The mean nearest-neighbour distance and density of crystals that contain silver

This table collects 10 crystals that contain silver together with their mean nearest-neighbour distance and density. The values come from calculations with PBE, run in SIESTA. The mean atomic mass is worked out from the formula, not from the calculations. Volumes from PBE tend to be a little larger than measured ones, which makes the densities a little too low.

| crystal | mean atomic mass (u) | mean nearest-neighbour distance (Å) | density (g/cm³) |
|---|---|---|---|
| AgPt (P-3m1) | 151.5 | 2.818 | 15.3 |
| InAg9AuSn (P4mm) | 116.8 | 2.958 | 10.3 |
| InCuAg5Sn (Pm) | 104.6 | 2.897 | 9.4 |
| NbAg (R-3m) | 100.4 | 2.855 | 9.3 |
| In3Cu2Ag2Sn (Pmm2) | 100.8 | 2.750 | 8.2 |
| Al2Cd4AgIr (R3m) | 100.5 | 2.755 | 8.1 |
| CuAgSi (P6_3/mmc) | 66.5 | 2.597 | 7.3 |
| AgAs2 (I4/mcm) | 85.9 | 2.591 | 7.0 |
| LiAgSn2 (P-3m1) | 88.1 | 2.789 | 6.2 |
| K3Ag (Cu3Au type) | 56.3 | 3.985 | 2.1 |

The mean nearest-neighbour distance runs from 2.591 Å for AgAs2 up to 3.985 Å for K3Ag. Knowing the mean nearest-neighbour distance of a crystal here does not tell you much about its density. The mean nearest-neighbour distance is almost equal for AgPt (2.818 Å) and LiAgSn2 (2.789 Å). Their density, however, differs clearly, with 15.3 g/cm³ for AgPt and 6.2 g/cm³ for LiAgSn2.